**Crystals that contain lithium and their calculated elastic constant C12, density of states near the Fermi level, volume per atom and band gap**

The elastic constant C12, density of states near the Fermi level, volume per atom and band gap given here for 8 crystals that contain lithium were obtained by calculation, with PBE as the method and CP2K 2026.2 as the code.

```
crystal  structure  C12 (GPa)  DOS within 0.2 eV of the Fermi level (states/eV per atom)  volume per atom (Å³)  band gap (eV)
LiPbAs    P4_2/mmc         22                                                      0.209                 28.84          0.000
LiInS       P4/mmm         12                                                      0.343                 22.65          0.000
Li3In       I4/mmm         25                                                      0.387                 18.65          0.000
LiIn2Ir    Heusler         92                                                      0.386                 17.62          0.000
Li2Ag       P6/mmm         24                                                      0.330                 16.41          0.000
LiAg     CsCl type         40                                                      0.289                 16.07          0.000
LiPd     CsCl type         63                                                      0.354                 13.46          0.000
LiPt     CsCl type         91                                                      0.352                 12.89          0.000
```

Among all entries, LiIn2Ir shows the highest elastic constant C12 and LiInS the lowest elastic constant C12, with values of 92 GPa and 12 GPa respectively. For most pairs of crystals in the table, the one whose elastic constant C12 is higher has the smaller volume per atom. Not every pair fits the tendency. The elastic constant C12 of LiIn2Ir (92 GPa) is higher than that of LiAg (40 GPa), but the volume per atom of LiIn2Ir, 17.62 Å³, is larger than the 16.07 Å³ found for LiAg.

The densities here are likely slightly too low, since PBE usually gives volumes slightly larger than measured.